Volume per atom, density and formation energy of crystals of two elements

Calculations with SevenNet-l3i5 in SevenNet provided the volume per atom, density and formation energy of the 17 crystals of two elements in the table. Mean atomic masses were computed from the formula of each crystal and are not results of the calculations.

| crystal | structure | mean atomic mass (u) | volume per atom (Å³) | density (g/cm³) | formation energy (eV/atom) |
|---|---|---|---|---|---|
| Li2F3 | R-3c | 14.17 | 9.86 | 2.39 | -2.2960 |
| BeBr2 | P3_121 | 56.27 | 26.86 | 3.48 | -1.0716 |
| Y2O3 | Pccn | 45.16 | 15.15 | 4.95 | -3.3848 |
| ZrO2 | P4_2/mnm | 41.07 | 13.33 | 5.12 | -3.2920 |
| Ge7Pb | Pmm2 | 89.45 | 25.90 | 5.73 | 0.0780 |
| NiSi | C2 | 43.39 | 11.30 | 6.38 | -0.3252 |
| Al2Pt | antifluorite | 83.01 | 17.52 | 7.87 | -0.9207 |
| MnCu3 | Cu3Au type | 61.39 | 12.57 | 8.11 | 0.0973 |
| Ti3Ag5 | Amm2 | 85.37 | 17.43 | 8.13 | 0.0728 |
| TiCu7 | P-6m2 | 61.59 | 12.41 | 8.24 | 0.0136 |
| RuMo2 | fluorite | 97.66 | 18.44 | 8.80 | 0.7357 |
| PtO2 | Pnnm | 75.69 | 11.19 | 11.23 | -0.4524 |
| HfC | rock salt | 95.25 | 12.57 | 12.58 | -1.0021 |
| Ta3Sn | Pm-3n | 165.39 | 18.89 | 14.54 | -0.0386 |
| Ru2Re | Cmcm | 129.45 | 14.33 | 15.00 | -0.1232 |
| AgIr | Cmmm | 150.05 | 16.34 | 15.24 | 0.3963 |
| NiPt | P4/mmm | 126.89 | 13.40 | 15.72 | -0.1127 |

In general, the mean atomic mass is higher where the density is higher. An exception is TiCu7: its density is higher than that of Ge7Pb (8.24 g/cm³ against 5.73 g/cm³), yet its mean atomic mass is lower (61.59 u against 89.45 u). Although the atoms of Ge7Pb are heavier on average than those of TiCu7, its density is lower. This follows from its larger volume per atom, 25.90 Å³ against 12.41 Å³. With 15.72 g/cm³, the density of NiPt is the highest in the set. With 2.39 g/cm³, that of Li2F3 is the lowest.